Here we look at 6 films with (11-20) faces. For each one, the minimum direct gap and ionisation energy were calculated with HSE06, using VASP. A separate method, r2SCAN, was used to relax the crystal structures before these calculations were run.

| crystal | crystal structure | film | minimum direct gap (eV) | ionisation energy (eV) |
|---|---|---|---|---|
| MgO(11-20) | wurtzite | 6.6 Å | 4.6 | 6.7 |
| MgTe(11-20) | wurtzite | 11.5 Å | 3.4 | 6.4 |
| ScAl3N4(11-20) | P3m1 | 4.8 Å | 3.0 | 5.4 |
| CdHgTeS(11-20) | P3m1 | 6.6 Å | 2.2 | 6.1 |
| Al2PN(11-20) | P3m1 | 10.5 Å | 1.8 | 5.4 |
| SrAlSnH(11-20) | P3m1 | 8.9 Å | 0.9 | 4.1 |

Of the crystals in the table, MgO(11-20) has the largest minimum direct gap, at 4.6 eV, and SrAlSnH(11-20) has the smallest, at 0.9 eV. Broadly speaking, where the ionisation energy is higher, the minimum direct gap is larger as well.

Compared with ScAl3N4(11-20), CdHgTeS(11-20) has the higher ionisation energy (6.1 eV against 5.4 eV), yet its minimum direct gap of 2.2 eV is smaller than the 3.0 eV of ScAl3N4(11-20). If we pick out the 3 crystals that contain aluminium, their average minimum direct gap is 1.9 eV. For the others, it is 3.4 eV.